A survey of mean nearest-neighbour distance and density of states near the Fermi level in crystals that contain tantalum

For 11 crystals that contain tantalum we collect here the mean nearest-neighbour distance and density of states near the Fermi level, obtained from calculations with r2SCAN+D3(BJ) in the unnamed code.

| crystal | structure | mean nearest-neighbour distance (Å) | DOS within 0.2 eV of the Fermi level (states/eV per atom) |
|---|---|---|---|
| TaAl5 | R32 | 2.7242 | 0.196 |
| TaNb3B4 | Pm-3m | 2.2917 | 0.205 |
| TaC | rock salt | 2.2243 | 0.296 |
| TaNbC2 | P4/mmm | 2.2224 | 0.322 |
| TaMoSe2S2 | P-6m2 | 2.4945 | 0.415 |
| Ta2CuRu | P4mm | 2.6400 | 0.421 |
| TaMoC2 | P4/mmm | 2.1990 | 0.443 |
| TaPtSe4 | P2/m | 2.5455 | 0.509 |
| TiTaSe4 | P-6m2 | 2.5776 | 0.521 |
| TaWAs2Cl2 | P-6m2 | 2.6151 | 0.538 |
| TaPtS4 | P2/m | 2.4217 | 0.543 |

Of the crystals in the table, TaAl5 has the largest mean nearest-neighbour distance, at 2.7242 Å, and TaMoC2 the smallest, at 2.1990 Å. In this table, the density of states near the Fermi level and the mean nearest-neighbour distance show no clear relation to each other.